The following table gives calculated band gaps for 11 crystals of space group Imm2 that contain germanium. The calculations used PBE and were carried out in CP2K 2026.2. Before these calculations, all structures had been relaxed with r2SCAN. The mean atomic mass follows from the formula, so it does not depend on the method used.

```
crystal     band gap (eV)  mean atomic mass (u)
SrGe6N8             2.978                    42
Hf2SiGeO8           2.537                    49
Zr2SiGeO8           2.402                    34
SiGeSn2O8           1.753                    39
Si5Ge               0.655                    36
W2SiGeO8            0.262                    50
W4Si7Ge             0.000                    84
Ta4Si7Ge            0.000                    83
Ge9Sn               0.000                    77
Ta2W2Si7Ge          0.000                    83
GeSn                0.000                    96
```

The table shows an inverse tendency between band gap and mean atomic mass. A larger band gap mostly comes with a lower mean atomic mass. Hf2SiGeO8 and Si5Ge go against this tendency. The band gap of Hf2SiGeO8 (2.537 eV) is larger than that of Si5Ge (0.655 eV), yet its mean atomic mass (49 u) is higher than the mean atomic mass of Si5Ge (36 u). SrGe6N8 and Zr2SiGeO8 form a further exception. SrGe6N8 has 2.978 eV for its band gap and Zr2SiGeO8 has 2.402 eV, so the band gap of SrGe6N8 is larger. Even so, SrGe6N8 has a mean atomic mass of 42 u, which is higher than the 34 u of Zr2SiGeO8.